**The elastic constant C12 and elastic constant C13 of crystals of space group P4/mmm**

Here the calculated elastic constant C12 and elastic constant C13 are shown for 7 crystals of space group P4/mmm. The values come from PET-OMat-S calculations carried out in UPET 0.3.1. The mean atomic mass is taken from the formula of each crystal and does not come from the calculations.

```
crystal      mean atomic mass (u)  C12 (GPa)  C13 (GPa)
Hg4As2S                    140.61       27.6      27.25
TiAg2Au                    115.14      114.3      96.11
Cr3Re                       85.55      175.3     163.28
MnFe5Co2Pt2                 84.22      116.2     177.27
VCo4Ru5                     79.20      255.3     182.67
Al4Ni2AgRu                  54.28       70.0     137.62
TiAlN2                      25.72       96.8     124.24
```

As a general tendency, the elastic constant C12 and the elastic constant C13 rise together: crystals whose elastic constant C12 is higher usually have a higher elastic constant C13. One exception is TiAg2Au compared with Al4Ni2AgRu: its elastic constant C12 is higher, 114.3 GPa against 70.0 GPa, but its elastic constant C13 of 96.11 GPa is lower than the 137.62 GPa of Al4Ni2AgRu. The two ends of the elastic constant C12 column are VCo4Ru5, whose value of 255.3 GPa is the highest, and Hg4As2S, whose value of 27.6 GPa is the lowest. A similar elastic constant C12 does not mean a similar elastic constant C13 here. The elastic constant C12 is 114.3 GPa for TiAg2Au and 116.2 GPa for MnFe5Co2Pt2, while the elastic constant C13 is 96.11 GPa and 177.27 GPa.